# Change in volume per atom and distance to the site's neighbours across point defects in crystals that contain antimony

This table holds change in volume per atom and distance to the site's neighbours for 10 point defects in crystals that contain antimony. The values come from r2SCAN calculations in the unnamed plane-wave code.

| crystal | crystal structure | defect | change in volume (%) | mean distance to neighbours (Å) |
|---|---|---|---|---|
| IrSb3 | Im-3 | S-doped, cell of 32 atoms | -0.859 | 2.736 |
| Al4SbAsP2 | Pm | Ge-doped, cell of 32 atoms | 0.003 | 2.439 |
| GaIn3Sb4 | I-42m | B-doped, cell of 32 atoms | -2.699 | 2.363 |
| LaSbO4 | Pbcn | Ta-doped, cell of 48 atoms | -0.142 | 2.002 |
| Sr2ZnSb2 | Ibam | Ge-doped, cell of 30 atoms | -1.119 | 2.535 |
| NaCdSb | Pnma | Ga-doped, cell of 24 atoms | -0.562 | 2.836 |
| GaIn4SbP4 | R3m | Se-doped, cell of 30 atoms | 1.867 | 2.699 |
| Ga3In3SbAs5 | P3m1 | P-doped, cell of 48 atoms | -0.448 | 2.505 |
| In6SbAs2P3 | P31m | Fe-doped, cell of 36 atoms | -1.405 | 2.460 |
| CuSn2Sb3 | Cc | In-doped, cell of 36 atoms | -0.333 | 2.837 |

The distance to the site's neighbours is largest for In-doped CuSn2Sb3 (2.837 Å) and smallest for Ta-doped LaSbO4 (2.002 Å). There is no evident relation between change in volume per atom and distance to the site's neighbours in these data.